### Minimum direct gaps in a set of crystals of space group R3m that contain oxygen

This table gathers calculated minimum direct gaps for 15 crystals of space group R3m that contain oxygen. The calculations were done in VASP with r2SCAN+rVV10. All structures used here had first been relaxed with PBEsol. The mean atomic mass simply follows from each formula and does not come from the calculations.

\begin{tabular}{lrr}
\hline
crystal & minimum direct gap (eV) & mean atomic mass (u) \\
\hline
Ca3AsPO8 & 5.112 & 27.24 \\
Ca3SbPO8 & 3.929 & 30.84 \\
Sc2CdO4 & 3.530 & 38.05 \\
MgAlGa3CdO8 & 3.140 & 35.78 \\
ZrTiPb2O6 & 3.138 & 64.95 \\
MgScGa3CdO8 & 2.999 & 37.06 \\
ScZnGaO4 & 2.875 & 34.87 \\
MgGa3InCdO8 & 2.493 & 42.05 \\
ZnAlInO4 & 2.361 & 38.74 \\
Ga2CdO4 & 2.069 & 45.12 \\
Ca3BiPO8 & 2.060 & 37.55 \\
InGaZnO4 & 1.666 & 44.85 \\
Zn3GaInO6 & 1.467 & 43.33 \\
GaInCdO4 & 1.133 & 51.56 \\
ZnCdO2 & 0.309 & 52.45 \\
\hline
\end{tabular}

Ca3AsPO8 has the largest minimum direct gap here, 5.112 eV, while ZnCdO2 has the smallest minimum direct gap, 0.309 eV. Crystals with a higher mean atomic mass mostly have a smaller minimum direct gap. The tendency does not hold everywhere. Compare ZrTiPb2O6 and Ca3BiPO8: the mean atomic mass is 64.95 u for ZrTiPb2O6 and 37.55 u for Ca3BiPO8, while the minimum direct gap is 3.138 eV for ZrTiPb2O6 and 2.060 eV for Ca3BiPO8, so the minimum direct gap of ZrTiPb2O6 is larger. Replacing one element by heavier members of its group, Ca3AsPO8 5.112 eV, Ca3SbPO8 3.929 eV, Ca3BiPO8 2.060 eV, lowers the minimum direct gap each time. Averaged over the 3 crystals that contain calcium, the minimum direct gap is 3.700 eV. For the rest it is 2.265 eV.

It is worth keeping in mind that such calculations cannot tell us whether each of these crystals can be made, and a few exist only on paper.